### Computed mean nearest-neighbour distance and density for crystals of space group P4/nmm

The following table contains calculated values of the mean nearest-neighbour distance and density for 16 crystals of space group P4/nmm. The calculations were performed in MACE with MACE-MPA-0+D3(BJ). Unlike the other columns, the mean atomic mass derives from the chemical formula alone.

| crystal | mean atomic mass (u) | mean nearest-neighbour distance (Å) | density (g/cm³) |
|---|---|---|---|
| NaLiO | 15 | 2.0984 | 2.6 |
| NbPO5 | 29 | 1.6080 | 3.9 |
| KLaTiO4 | 41 | 2.1179 | 4.8 |
| YCuSO | 50 | 2.3090 | 5.6 |
| KLiTe | 58 | 3.0211 | 3.4 |
| CeHfO4 | 64 | 2.2554 | 8.8 |
| CdSnO2 | 66 | 2.2448 | 6.8 |
| ScBiS2O | 67 | 2.4112 | 5.7 |
| LiSbSe2 | 72 | 2.6687 | 5.1 |
| ZnSe | 72 | 2.5234 | 5.3 |
| SrBiS2F | 76 | 2.5706 | 5.5 |
| LaIO | 94 | 2.7365 | 6.2 |
| NdIO | 96 | 2.6992 | 6.5 |
| SrPbBr4 | 102 | 2.9867 | 5.2 |
| PbO | 112 | 2.3451 | 8.9 |
| AgI | 117 | 2.8967 | 6.4 |

- As a rule, though not without exceptions, the crystals with the higher mean atomic mass are also those with the larger mean nearest-neighbour distance.
- This does not hold for PbO and KLiTe. The mean atomic mass is 112 u for PbO and 58 u for KLiTe, whereas the mean nearest-neighbour distance is 2.3451 Å for PbO and 3.0211 Å for KLiTe, so that the mean nearest-neighbour distance of PbO is smaller.
- The mean nearest-neighbour distance ranges from 1.6080 Å for NbPO5 to 3.0211 Å for KLiTe.

These results do not indicate whether each crystal can actually be made, and some of the crystals exist only on paper.